Calculated lattice parameter a and formation energy of crystals with the Heusler structure

The lattice parameter a and formation energy of 8 crystals with the Heusler structure were calculated with PET-OMat-S in UPET, and the results are collected in the following table.

<table>
<tr><th>crystal</th><th>a (Å)</th><th>formation energy (eV/atom)</th></tr>
<tr><td>MnCo2Sn</td><td>5.99</td><td>−0.124</td></tr>
<tr><td>AlFe2W</td><td>5.85</td><td>−0.220</td></tr>
<tr><td>Mn2AlW</td><td>5.91</td><td>−0.241</td></tr>
<tr><td>KNa2P</td><td>7.27</td><td>−0.268</td></tr>
<tr><td>TiMnCo2</td><td>5.85</td><td>−0.298</td></tr>
<tr><td>LuInCu2</td><td>6.54</td><td>−0.321</td></tr>
<tr><td>KNa2As</td><td>7.45</td><td>−0.358</td></tr>
<tr><td>KNa2Sb</td><td>7.81</td><td>−0.428</td></tr>
</table>

The formation energy is highest for MnCo2Sn, at −0.124 eV/atom, and lowest for KNa2Sb, at −0.428 eV/atom. There is a general tendency for the formation energy to be lower in crystals whose lattice parameter a is larger, even if not every pair follows it. One exception is MnCo2Sn compared with TiMnCo2. Its lattice parameter a of 5.99 Å exceeds the 5.85 Å of TiMnCo2, while its formation energy of −0.124 eV/atom is higher than the −0.298 eV/atom of TiMnCo2.